## Maximum atomic spin moment and gap between filled and empty levels of point defects in crystals that contain chlorine, a worked exercise

The maximum atomic spin moment and gap between filled and empty levels of 7 point defects in crystals that contain chlorine appear in the table that follows. They come from calculations with PBE, carried out in VASP. Before these calculations were made, each structure was relaxed using PBEsol.

```
crystal     crystal structure                                      defect  max. spin moment of an atom (μB)  gap between filled and empty levels (eV)
Li6MgCl8                Fm-3m  Cl vacancy (6-fold site), cell of 29 atoms                               0.0                                      0.32
Ba2PCl                   R-3m                                     14.3% O                               0.1                                      0.00
Na6ICl5                  Cmmm  Na vacancy (site 1 of 4), cell of 23 atoms                               0.2                                      0.00
LiCl                rock salt            H interstitial, cell of 33 atoms                               0.3                                      1.77
MgCdCl4                   I-4                  In-doped, cell of 30 atoms                               0.3                                      0.26
Cs2LiInCl4               P4mm                  Te-doped, cell of 32 atoms                               0.4                                      0.00
BaClF                  P4/nmm                   S-doped, cell of 24 atoms                               0.5                                      0.51
```

The maximum atomic spin moment does not follow the gap between filled and empty levels in any obvious way here.